**Point defects in crystals that contain selenium: density of states near the Fermi level and distance to the site's neighbours**

The table below lists the density of states near the Fermi level and distance to the site's neighbours of 6 point defects in crystals that contain selenium, as calculated with GFN1-xTB in tblite.

| crystal | crystal structure | defect | DOS within 0.4 eV of the Fermi level (states/eV per atom) | mean distance to neighbours (Å) |
|---|---|---|---|---|
| Ti2SeS | Imm2 | 12.5% Te | 3.30 | 2.885 |
| TiSe2 | – | 14.3% Hf, sheet | 0.96 | 2.611 |
| NbSeS | – | 25% Bi, sheet | 0.76 | 2.668 |
| InMo6Se8 | R-3 | S-doped, cell of 30 atoms | 0.74 | 2.494 |
| PtSe2 | – | 12.5% P, sheet | 0.35 | 2.366 |
| TaMo3Se3S5 | Pm | 10% Cl | 0.19 | 2.589 |

A higher density of states near the Fermi level is usually accompanied by a larger distance to the site's neighbours in this table. Not every crystal fits. TiSe2 with 14.3% Hf has a higher density of states near the Fermi level than NbSeS with 25% Bi (0.96 states/eV per atom against 0.76 states/eV per atom), but a smaller distance to the site's neighbours (2.611 Å against 2.668 Å).

At the upper end of the range of distances to the site's neighbours stands Ti2SeS with 12.5% Te with 2.885 Å, and at the lower end PtSe2 with 12.5% P with 2.366 Å. Averaged over the 3 crystals that contain sulfur, the distance to the site's neighbours is 2.714 Å. For the remaining crystals the average is 2.490 Å.